### Calculated values: density of states near the Fermi level, substitution energy and maximum atomic spin moment of manganese-doped crystals

The table lists density of states near the Fermi level, substitution energy and maximum atomic spin moment for 8 manganese-doped crystals. All values were calculated with PBEsol in Quantum ESPRESSO 7.5.

| crystal | crystal structure | defect | DOS within 0.4 eV of the Fermi level (states/eV per atom) | substitution energy (eV) | max. spin moment of an atom (μB) |
|---|---|---|---|---|---|
| Ti3CN2 | Immm | Mn-doped, cell of 30 atoms | 0.37 | 3.3 | 0.83 |
| CoSi2 | fluorite | Mn-doped, cell of 24 atoms | 0.42 | 1.4 | 1.01 |
| TaVC2 | I4_1/amd | Mn-doped, cell of 32 atoms | 0.51 | 2.1 | 1.85 |
| Al6Cu2Ru | P-3m1 | Mn-doped, cell of 36 atoms | 0.43 | 1.1 | 2.03 |
| Al3Ir | Cu3Au type | Mn-doped, cell of 32 atoms | 0.35 | 1.7 | 2.08 |
| TiCrN2 | P4/mmm | Mn-doped, cell of 32 atoms | 0.47 | 0.3 | 2.60 |
| CrCo2Si | Heusler | Mn-doped, cell of 32 atoms | 0.67 | -0.5 | 2.84 |
| FeNi2 | I4/mmm | Mn-doped, cell of 27 atoms | 1.01 | 0.3 | 2.85 |

Crystals with a larger maximum atomic spin moment mostly have a lower substitution energy. One exception is Mn-doped TaVC2 against Mn-doped CoSi2. Mn-doped TaVC2 has the larger maximum atomic spin moment (1.85 μB against 1.01 μB), but its substitution energy is higher: 2.1 eV against 1.4 eV. Mn-doped Ti3CN2 has the highest substitution energy in the table, 3.3 eV. Mn-doped CrCo2Si has the lowest substitution energy, -0.5 eV.

The defects carry no charge. Atoms are exchanged with the pure elements in the energies given.